## Table of minimum direct gaps for crystals of three elements

For 7 crystals of three elements, the minimum direct gaps were calculated with LDA using Quantum ESPRESSO 7.5, and the results are collected below. The geometries come from a prior relaxation with r2SCAN+D3(BJ). The mean atomic mass is not a calculated result but follows from the chemical formula.

<table>
<tr><th>crystal</th><th>structure</th><th>mean atomic mass (u)</th><th>minimum direct gap (eV)</th></tr>
<tr><td>Zr2Se3S</td><td>Cm</td><td>75.24</td><td>0.4</td></tr>
<tr><td>Hg2SO4</td><td>P2/c</td><td>71.03</td><td>2.6</td></tr>
<tr><td>Hf2TiS6</td><td>C2/m</td><td>66.36</td><td>0.5</td></tr>
<tr><td>GaInS2</td><td>P3m1</td><td>62.17</td><td>0.8</td></tr>
<tr><td>Cu2SO4</td><td>P2/c</td><td>31.88</td><td>1.0</td></tr>
<tr><td>AlHO2</td><td>Cmc2_1</td><td>15.00</td><td>5.4</td></tr>
<tr><td>B4PN3</td><td>R-3m</td><td>14.53</td><td>2.6</td></tr>
</table>

A higher mean atomic mass mostly goes with a smaller minimum direct gap, though not in every case. Compared with GaInS2, Hg2SO4 has a higher mean atomic mass (71.03 u versus 62.17 u) and yet a larger minimum direct gap (2.6 eV versus 0.8 eV). Averaged over the 3 crystals that contain oxygen, the minimum direct gap is 3.0 eV, against 1.1 eV for the rest.